**Calculated maximum zone-centre phonon frequency without LO shift, minimum optical phonon frequency, density and volume per atom for crystals of space group Pmm2 that contain arsenic**

Here are 20 crystals of space group Pmm2 that contain arsenic. For each I give the maximum zone-centre phonon frequency without LO shift, minimum optical phonon frequency, density and volume per atom as I calculated them at the GFN1-xTB level with tblite 0.8.0.

| crystal | max. phonon at Γ, no LO shift (cm⁻¹) | min. optical phonon at Γ (cm⁻¹) | density (g/cm³) | volume per atom (Å³) |
|---|---|---|---|---|
| B8AsPN6 | 1635.5 | −320 | 2.8 | 10.13 |
| B3AsP2 | 763.0 | 135 | 3.8 | 12.34 |
| B4SbAsP2 | 743.0 | 115 | 4.7 | 13.29 |
| AlB3As2P2 | 934.8 | −317 | 3.2 | 17.43 |
| Al3AsP2 | 416.5 | 63 | 2.8 | 21.43 |
| Al6AsP5 | 417.3 | 69 | 2.5 | 21.45 |
| Al8As7P | 406.6 | 44 | 3.7 | 21.61 |
| Al5InAs4P2 | 403.9 | 29 | 3.8 | 22.23 |
| Al3SbAsP3 | 410.1 | −77 | 3.4 | 22.64 |
| In3BAs2P2 | 640.8 | −250 | 5.2 | 22.74 |
| Al3GaSbAs3 | 373.9 | −39 | 4.5 | 23.15 |
| Ga3AlAs4 | 328.1 | 57 | 4.8 | 23.40 |
| Al8BiAs7 | 359.2 | −49 | 4.2 | 23.47 |
| Al3In3AsP5 | 398.0 | 36 | 3.8 | 23.72 |
| In7BAs8 | 651.5 | −312 | 5.8 | 25.11 |
| Ga4SbAs3 | 225.0 | 38 | 5.1 | 25.28 |
| In6AsP5 | 348.1 | 35 | 4.7 | 26.83 |
| In4AsP3 | 341.2 | 37 | 4.8 | 26.93 |
| In3AsP2 | 344.8 | 34 | 4.9 | 27.03 |
| In3As2P | 335.9 | 13 | 5.3 | 27.52 |

I see a general trend: a higher maximum zone-centre phonon frequency without LO shift usually comes with a smaller volume per atom. In7BAs8 and Al5InAs4P2 don't fit the trend. Although In7BAs8 has the higher maximum zone-centre phonon frequency without LO shift (651.5 cm⁻¹ versus 403.9 cm⁻¹), its volume per atom is larger: 25.11 Å³ against 22.23 Å³. If I take only the 6 crystals that contain boron, the volume per atom averages 16.84 Å³. The others average 24.05 Å³. I get the largest volume per atom for In3As2P (27.52 Å³) and the smallest volume per atom for B8AsPN6 (10.13 Å³). I should explain the minus signs in the phonon table. Each one marks an imaginary frequency, which means the structure would not stay in this form.